### Crystals that contain nickel: volume per atom and degree of spin polarisation near the Fermi level

What follows is a table of 9 crystals that contain nickel. The volume per atom and degree of spin polarisation near the Fermi level in it were calculated at the rSCAN level with VASP.

| crystal | volume per atom (Å³) | degree of spin polarisation (%) |
|---|---|---|
| FeNi3 (Cu3Au type) | 10.8 | 57 |
| Al2CoNi (P4/mmm) | 11.5 | 26 |
| Ni3Pt (Cu3Au type) | 11.9 | 76 |
| GdNi2B2C (I4/mmm) | 10.8 | 0 |
| Fe2CoNi (P4/mmm) | 11.4 | 73 |
| Fe3Co2Ni (P-3m1) | 11.4 | 76 |
| CoNiRu2 (P4/mmm) | 12.3 | 7 |
| InNi3 (Cu3Au type) | 12.6 | 65 |
| CoNi2Sn (Heusler) | 12.8 | 69 |

Averaged over the 3 crystals that contain iron, the degree of spin polarisation near the Fermi level comes to 69 %, compared with 40 % for the remaining ones. For these crystals, knowing the degree of spin polarisation near the Fermi level doesn't tell you much about the volume per atom.